The density of states near the Fermi level and Fermi velocity given below for 10 crystals that contain antimony were obtained from LDA calculations performed with FLEUR MaX-R8.1. The crystal structures had previously been relaxed with PBE.

| crystal | structure | DOS within 0.2 eV of the Fermi level (states/eV per atom) | mean Fermi velocity (×10⁵ m/s) |
|---|---|---|---|
| Sb2AsN | P-4m2 | 0.3 | 4.52 |
| ErSb | rock salt | 8.4 | 0.43 |
| Cd2SbI | R-3m | 0.3 | 6.84 |
| Ba2SbI | P4/mmm | 0.2 | 2.94 |
| AlSb | Cmcm | 0.4 | 7.72 |
| Ni3Sb | Fm-3m | 0.7 | 5.07 |
| MnPd2Sb | Heusler | 0.5 | 5.24 |
| LuScBiSb | R3m | 0.2 | 6.59 |
| ScSb | rock salt | 0.2 | 6.51 |
| GaInSbP | P3m1 | 0.2 | 3.31 |

For the crystals considered here, knowing the Fermi velocity gives little indication of the density of states near the Fermi level.